# Values of density and mean nearest-neighbour distance for a set of crystals of space group Pmm2

For 12 crystals of space group Pmm2, I calculated the density and mean nearest-neighbour distance with MACE-MPA-0 in MACE, and the results are in the table below. Only the mean atomic mass is not a result of the calculations, since it follows from the formula.

| crystal | density (g/cm³) | mean nearest-neighbour distance (Å) | mean atomic mass (u) |
|---|---|---|---|
| Pb2TeS | 7.32 | 3.007 | 143.51 |
| Cu4Ag3Pt | 10.85 | 2.673 | 96.61 |
| HfTaCN | 13.54 | 2.268 | 96.36 |
| MgZn3Te4 | 4.89 | 2.704 | 91.36 |
| LaNbPb2S3O3 | 5.35 | 2.327 | 79.04 |
| GaIn3P4 | 4.43 | 2.494 | 67.26 |
| HfWO5 | 7.14 | 1.915 | 63.19 |
| ZrNb3Si4 | 6.14 | 2.607 | 60.29 |
| AlBiO3 | 7.31 | 2.025 | 56.79 |
| VCuSeS | 4.58 | 2.318 | 56.38 |
| Si6SnC5 | 3.89 | 1.970 | 28.94 |
| B4AsN3 | 4.30 | 1.666 | 20.02 |

There is a tendency for a higher mean atomic mass to come with a higher density. MgZn3Te4 doesn't follow this. Its mean atomic mass is higher than that of AlBiO3 (91.36 u against 56.79 u), yet its density, 4.89 g/cm³, is lower than the 7.31 g/cm³ of AlBiO3. It may look odd that MgZn3Te4 is less dense than AlBiO3 when its atoms are heavier. They just take up more room, 31.03 Å³ per atom against 12.90 Å³, and density is mass divided by that volume. HfTaCN has the highest density in the table, at 13.54 g/cm³, and Si6SnC5 the lowest, at 3.89 g/cm³.